**The electron affinity, ionisation energy and surface energy of films that contain thallium**

For 13 films that contain thallium I calculated the electron affinity, ionisation energy and surface energy with PBE, running the calculations in GPAW 26.7.0. The results are in the table that follows.

| crystal | crystal structure | film | electron affinity (eV) | ionisation energy (eV) | surface energy (J/m²) |
|---|---|---|---|---|---|
| GaTlTeSe(100) | P4/mbm | 8.5 Å | 4.684 | 5.471 | 0.11 |
| Cs2TlFeF6(110) | Fm-3m | 13.3 Å | 4.298 | 5.346 | 0.18 |
| KTlI2(110) | P4/mmm | 6.1 Å | 2.575 | 5.336 | 0.08 |
| Tl6TeO6(0001) | R-3 | 3.7 Å | 1.996 | 5.291 | 0.04 |
| TlI(001) | rock salt | 3.6 Å | 2.343 | 5.024 | 0.15 |
| CsTlICl(110) | P4mm | 10.6 Å | 2.131 | 5.018 | 0.07 |
| TlBiTe2(10-10) | R-3m | 5.3 Å | 4.625 | 4.698 | 0.23 |
| TlAs(110) | zinc blende | 6.7 Å | 4.442 | 4.684 | 0.33 |
| TlBiSe2(11-20) | R-3m | 10.8 Å | 4.326 | 4.372 | 0.38 |
| TlSbTe2(11-20) | R-3m | 11.2 Å | 4.279 | 4.300 | 0.30 |
| TlBi(110) | zinc blende | 5.0 Å | 3.879 | 4.287 | 0.16 |
| Tl2Ag2AsCl(100) | Pmn2_1 | 9.2 Å | 3.742 | 4.276 | 0.16 |
| TlBiSeS(100) | C2/m | 22.6 Å | 3.562 | 4.191 | 0.13 |

Crystals with a larger electron affinity mostly have a higher surface energy as well. GaTlTeSe(100) and TlSbTe2(11-20) go against this: with 4.684 eV against 4.279 eV, GaTlTeSe(100) has the larger electron affinity, while its surface energy (0.11 J/m²) is lower than that of TlSbTe2(11-20) (0.30 J/m²). Cs2TlFeF6(110) and TlBiSe2(11-20) have nearly the same electron affinity, 4.298 eV and 4.326 eV, but clearly different surface energies: 0.18 J/m² and 0.38 J/m². I find the highest surface energy for TlBiSe2(11-20), 0.38 J/m², and the lowest for Tl6TeO6(0001), 0.04 J/m². The 3 crystals that contain iodine have a mean surface energy of 0.10 J/m², the others one of 0.20 J/m².